# Calculated formation energy, volume per atom and net spin moment per atom for a set of crystals that contain boron

The formation energy, volume per atom and net spin moment per atom shown below for 9 crystals that contain boron were calculated with PBE, with every run done in VASP.

| crystal | structure | formation energy (eV/atom) | volume per atom (Å³) | net moment per atom (μB) |
|---|---|---|---|---|
| Sc2Mn2Os3B4 | Pbam | -0.46 | 11.2 | 0.081 |
| Mg2CrIr5B2 | P4/mbm | -0.41 | 13.1 | 0.000 |
| MnFe4SiB2 | I4/mcm | -0.37 | 9.8 | 1.054 |
| CeB5C | P4mm | -0.32 | 9.5 | 0.035 |
| LaFe2B2 | Fddd | -0.32 | 13.1 | 0.012 |
| Ta3Co2NiB | Fd-3m | -0.27 | 13.3 | 0.000 |
| CrIr3B4 | P6_3/m | -0.20 | 10.5 | 0.386 |
| Fe6BC | Pmc2_1 | -0.08 | 9.6 | 1.449 |
| FeSi4B5 | R3m | 0.28 | 11.4 | 0.000 |

At the two ends of the volume per atom range stand Ta3Co2NiB, at the top with 13.3 Å³, and CeB5C, at the bottom with 9.5 Å³. On the whole, the larger the volume per atom, the smaller the net spin moment per atom. The rule does not hold for every pair. Although MnFe4SiB2 has the larger volume per atom (9.8 Å³, compared with 9.5 Å³ for CeB5C), its net spin moment per atom of 1.054 μB is larger than the 0.035 μB of CeB5C. Compare CeB5C (volume per atom 9.5 Å³, net spin moment per atom 0.035 μB) with Fe6BC (volume per atom 9.6 Å³, net spin moment per atom 1.449 μB). The volume per atom nearly agrees, while the net spin moment per atom does not.